The table below lists the mean nearest-neighbour distance, band gap and ionisation energy of 8 films with (111) faces, all calculated with PBE in GPAW.

```
crystal       crystal structure                               film  mean nearest-neighbour distance (Å)  band gap (eV)  ionisation energy (eV)
Cs2SnI6(111)              Fm-3m                             20.9 Å                                 3.19           0.40                     5.7
Mg2Sn(111)         antifluorite                              7.9 Å                                 2.88           0.45                     3.5
Mg2Ge(111)         antifluorite                             11.1 Å                                 2.74           0.51                     3.3
Si4Br(111)                    –  13 Å, H-capped, Br at the surface                                 2.31           0.82                     5.3
Rb2Se(111)         antifluorite                              4.6 Å                                 3.51           1.60                     3.0
K2Te(111)          antifluorite                              9.5 Å                                 3.54           2.06                     3.5
Li2Te(111)                    –            11 Å, Li at the surface                                 2.78           2.86                     4.6
BaCl2(111)             fluorite                             17.1 Å                                 3.19           5.32                     7.1
```

No clear connection between the band gap and the ionisation energy can be seen among these crystals. The values of ionisation energy span the interval between Rb2Se(111), at 3.0 eV, and BaCl2(111), at 7.1 eV.